The table holds calculated density, volume per atom and formation energy for 10 crystals that contain tin. The method was PBE, and the program was VASP. Note the mean atomic mass column. It is taken from the formula, not from the calculations.

```
crystal    structure  density (g/cm³)  volume per atom (Å³)  mean atomic mass (u)  formation energy (eV/atom)
Sr2RuSnO6       C2/m              6.2                 13.19                    49                      -1.965
SnPbO3           R3c              8.7                 14.21                    75                      -1.393
ZnIn6SnN8       P3m1              6.6                 15.59                    62                       0.106
NiCu5Sn6         R-3              7.9                 19.00                    91                      -0.065
K4SnO4           P-1              3.0                 21.03                    38                      -1.533
SnS2            Pa-3              4.7                 21.75                    61                      -0.119
Cd2SnS3       P2_1/m              5.5                 22.17                    73                      -0.468
Li5Sn7          I4mm              5.3                 22.81                    72                      -0.175
GeSnSb4S8         Cm              4.2                 26.34                    67                      -0.200
Sn3Sb2As        Immm              6.7                 27.93                   112                      -0.004
```

There is a trend. A higher mean atomic mass tends to go with a higher density. Compare GeSnSb4S8 and Sr2RuSnO6. The mean atomic mass is higher for GeSnSb4S8, 67 u against 49 u. Still, the density of GeSnSb4S8 is lower, 4.2 g/cm³ against 6.2 g/cm³. Density equals mean atomic mass divided by volume per atom. For GeSnSb4S8 the volume per atom is 26.34 Å³. For Sr2RuSnO6 it is 13.19 Å³. This difference outweighs the heavier atoms of GeSnSb4S8, and so GeSnSb4S8 is less dense. Likewise, Cd2SnS3 does not follow the trend when set beside ZnIn6SnN8. It has a higher mean atomic mass (73 u against 62 u). Yet its density is lower (5.5 g/cm³ against 6.6 g/cm³). The heavier atoms of Cd2SnS3 would raise its density. But its volume per atom is 22.17 Å³, compared with 15.59 Å³ for ZnIn6SnN8. As density is mean atomic mass over volume per atom, the larger volume makes Cd2SnS3 the less dense of the two. Take the 3 crystals that contain sulfur. Their density is 4.8 g/cm³ on average. The remaining crystals average 6.3 g/cm³. The density ranges from 3.0 g/cm³ for K4SnO4 to 8.7 g/cm³ for SnPbO3.